For 11 films that contain antimony, the mean nearest-neighbour distance, band gap and surface energy were calculated with PBEsol, using VASP, and are summarised in the table.

```
crystal	crystal structure	film	mean nearest-neighbour distance (Å)	band gap (eV)	surface energy (J/m²)
CoSbS(010)	Pmn2_1	9.7 Å	2.27	0.000	1.5
Ru3Sb(111)	Cu3Au type	9.0 Å	2.65	0.000	1.4
Lu2Pt2BiSb(11-20)	R3m	6.9 Å	2.74	0.000	1.3
InPd2Sb(100)	Pmn2_1	7.9 Å	2.63	0.000	1.1
B2SbAs(11-20)	R3m	3.5 Å	2.03	0.978	1.0
RuSbTe(001)	P2_1/c	9.1 Å	2.53	0.000	1.0
LaPd2Sb2(100)	P4/nmm	6.9 Å	2.74	0.000	0.9
Al2Ga4Sb3As3(010)	Cm	6.3 Å	2.51	0.000	0.6
ZnSnSb2(11-20)	R3m	8.9 Å	2.67	0.000	0.5
Ga2InSb3(11-20)	P3m1	8.8 Å	2.67	0.568	0.5
Ni3Sb4(001)	C2/m	5.2 Å	2.54	0.000	0.4
```

A clear connection between the surface energy and the band gap is not apparent in these data. At the ends of the range of the surface energy stand CoSbS(010) (1.5 J/m²) and Ni3Sb4(001) (0.4 J/m²).